This table collects the calculated ionisation energy, band gap and electron affinity of 15 sheets that contain bismuth. All values come from HSE06@PBE calculations carried out in GPAW 26.7.0. The geometries were taken from an earlier relaxation with PBE+D3(BJ).

```
crystal                         form  ionisation energy (eV)  band gap (eV)  electron affinity (eV)
Bi2BrClO2               single layer                    8.01            3.5                    4.46
YBiI6                       2 layers                    7.05            3.9                    3.20
BiI3                        3 layers                    6.79            3.1                    3.73
Bi2S3             parallel, S over S                    6.63            1.6                    5.08
BiSbI6                      3 layers                    6.50            2.8                    3.72
Bi4Se3S3                single layer                    6.40            1.5                    4.93
Bi4TeSe5                single layer                    6.16            1.4                    4.75
Bi2Se3                      2 layers                    5.77            0.9                    4.92
Bi2TeSe2     turned 180°, Se over Te                    5.74            1.2                    4.52
Bi5SbTe9                single layer                    5.51            1.4                    4.09
BiSb3Te2Se4                 2 layers                    5.37            0.8                    4.54
Bi2S2O                      2 layers                    5.22            0.9                    4.34
Bi2Te2S                     3 layers                    5.15            0.7                    4.45
Bi2Te3          parallel, Te over Bi                    5.14            1.0                    4.13
BiSb3Te5Se              single layer                    5.11            1.0                    4.07
```

Where the band gap is larger, the ionisation energy is generally higher too. The tendency does not hold for BiSb3Te5Se and BiSb3Te2Se4. Here the crystal with the larger band gap, BiSb3Te5Se (1.0 eV against 0.8 eV), has the lower ionisation energy (5.11 eV against 5.37 eV).

At 3.9 eV, the band gap of YBiI6 is the largest in the table. The band gap of Bi2Te2S, at 0.7 eV, is the smallest. Of the crystals listed, 3 contain iodine. Their mean band gap is 3.3 eV, compared with 1.3 eV for the others.